**Computed outward shift of the neighbours and maximum shift of a host atom of selected point defects in crystals that contain gallium**

The table below lists the outward shift of the neighbours and maximum shift of a host atom of 19 point defects in crystals that contain gallium, calculated with GFN1-xTB in tblite.

```
crystal,crystal structure,defect,mean outward shift of neighbours (Å),max. shift of a host atom (Å)
AlGa4As4P,R3m,"P-on-As antisite (site 4 of 4), cell of 30 atoms",-0.04,0.04
AlGa5As4P2,Pm,"P-on-As antisite (site 3 of 4), cell of 24 atoms",-0.04,0.05
Al2Ga4As3P3,P1,"Ga-on-Al antisite (next to 1 As and 3 P), cell of 36 atoms",0.06,0.07
Al5Ga3As8,P3m1,"Ga-on-Al antisite (site 5 of 5), cell of 48 atoms",0.07,0.07
Al3GaAs2P2,Cm,"Al-on-Ga antisite, cell of 32 atoms",-0.07,0.07
Al2Ga3SbAs4,Imm2,"Ga-on-Al antisite (next to 2 As and 2 Sb), cell of 30 atoms",0.08,0.11
Ga5InAs6,P3m1,"In-on-Ga antisite (site 3 of 5), cell of 36 atoms",0.17,0.17
Al2Ga3As5,R3m,"Al vacancy (site 2 of 2), cell of 39 atoms",-0.11,0.18
GaB5As6,Pmm2,"B vacancy (site 3 of 3), cell of 23 atoms",-0.15,0.19
Al2GaInP4,Pm,"Al-on-In antisite, cell of 32 atoms",-0.22,0.24
Al3Ga2As2P3,Cm,"P-on-Ga antisite (next to 3 As and 1 P), cell of 30 atoms",0.05,0.28
Al5GaAs6,Pmm2,"Al vacancy (site 1 of 3), cell of 23 atoms",-0.24,0.29
Al4GaP5,R3m,"P-on-Al antisite (site 2 of 4), cell of 30 atoms",0.03,0.32
Al2Ga3InP6,Cm,"P vacancy (site 6 of 6), cell of 23 atoms",-0.07,0.39
Al5GaP6,Pm,"P vacancy (site 6 of 6), cell of 23 atoms",-0.23,0.56
Ga5InP6,Cm,"P vacancy (site 5 of 6), cell of 23 atoms",-0.19,0.59
AlGa4As5,R3m,"As vacancy (site 4 of 5), cell of 29 atoms",-0.25,0.70
Ga4SbAs3,P-43m,"Ga vacancy, cell of 31 atoms",-0.33,0.83
Al4GaAs5,Imm2,"As vacancy (next to 3 Al and 1 Ga), cell of 29 atoms",-0.48,0.94
```

Taken as a whole, the table shows a tendency for the maximum shift of a host atom to be smaller in crystals whose outward shift of the neighbours is larger. The In-on-Ga antisite in Ga5InAs6 goes against this trend. Its outward shift of the neighbours is larger than that of the P-on-As antisite in AlGa4As4P, 0.17 Å against -0.04 Å. Yet its maximum shift of a host atom is larger, 0.17 Å against 0.04 Å. The tendency is broken again by the P-on-Al antisite in Al4GaP5 and the Al vacancy in Al2Ga3As5. With 0.03 Å, the outward shift of the neighbours of the P-on-Al antisite in Al4GaP5 is larger than the -0.11 Å of the Al vacancy in Al2Ga3As5, whereas its maximum shift of a host atom is larger, at 0.32 Å compared with 0.18 Å. The outward shift of the neighbours is largest for the In-on-Ga antisite in Ga5InAs6 and smallest for the As vacancy in Al4GaAs5, with values of 0.17 Å and -0.48 Å.